**Crystals that contain silicon: calculated density and volume per atom**

Calculated values only: density and volume per atom of 10 crystals that contain silicon, obtained with VASP 6.6.1 at the PBEsol level. The column for mean atomic mass is taken from the formula of each crystal.

```
crystal            density (g/cm³)  volume per atom (Å³)  mean atomic mass (u)
Zr2SiSnO8 (Amm2)               5.8                 10.82                    38
Ni7PtSi4 (Pmm2)                8.8                 11.25                    60
Ni3PdSi4 (Amm2)                6.8                 12.01                    49
Ru5Si3 (Pbam)                  9.6                 12.76                    74
Ti4Ni4Si3Ge (Pm)               6.2                 12.98                    49
Si4GeSn2C5 (Cm)                5.0                 13.43                    40
ZrNb2RuSi4 (Pm)                6.7                 15.11                    61
CePt2Si2 (P4/nmm)             11.3                 17.24                   117
Mg6SiGe2 (Immm)                2.8                 21.31                    35
MgAg2SiTe4 (Ama2)              5.3                 30.55                    97
```

The density ranges from 2.8 g/cm³ for Mg6SiGe2 to 11.3 g/cm³ for CePt2Si2. Sorting by mean atomic mass puts the crystals roughly, but not strictly, in order of rising density. Compare MgAg2SiTe4 with Ni3PdSi4. The mean atomic mass of MgAg2SiTe4 is 97 u, that of Ni3PdSi4 49 u, and yet the density of MgAg2SiTe4 (5.3 g/cm³) is lower than that of Ni3PdSi4 (6.8 g/cm³). Volume per atom of MgAg2SiTe4 is 30.55 Å³, against 12.01 Å³ for Ni3PdSi4. That is why MgAg2SiTe4 is the less dense of the two even with heavier atoms. Density is mean atomic mass over volume per atom.